I used GPAW 26.7.0 with PBE to calculate the densities of states near the Fermi level of 16 crystals that contain hafnium, and the table lists the results. The geometry of each crystal comes from a prior relaxation with PBEsol. Unlike the other columns, the mean atomic mass was not calculated but derived from the formula of each crystal.

```
crystal             mean atomic mass (u)  DOS within 0.2 eV of the Fermi level (states/eV per atom)
Hf2CN (P-6m2)                       95.7                                                      0.221
HfSi3SnC3 (Cm)                      52.2                                                      0.258
ZrHfAl6 (I4mm)                      54.0                                                      0.281
Hf4Tl3 (P6/mmm)                    189.6                                                      0.284
Hf2Ti2NbN5 (Cm)                     61.6                                                      0.312
HfN (zinc blende)                   96.2                                                      0.314
ZrHfN2 (R3m)                        74.4                                                      0.336
HfVB2 (Pmc2_1)                      62.8                                                      0.376
HfNb2N3 (P-3m1)                     67.7                                                      0.438
Hf2TiNb2N5 (Immm)                   66.1                                                      0.438
HfNb3N4 (Pm-3m)                     64.2                                                      0.458
MgHfHg2Se4 (P-3m1)                 115.0                                                      0.474
ZrHfNb2Si4 (Pmmm)                   71.0                                                      0.498
ZrHfNi4Si4 (Cmmm)                   61.7                                                      0.531
HfV2CN2 (P3m1)                      53.4                                                      0.588
Ba3Hf3Al2 (P-4m2)                  125.2                                                      1.230
```

No clear trend links the mean atomic masses in the table to the densities of states near the Fermi level. The density of states near the Fermi level is highest for Ba3Hf3Al2 and lowest for Hf2CN, with values of 1.230 states/eV per atom and 0.221 states/eV per atom.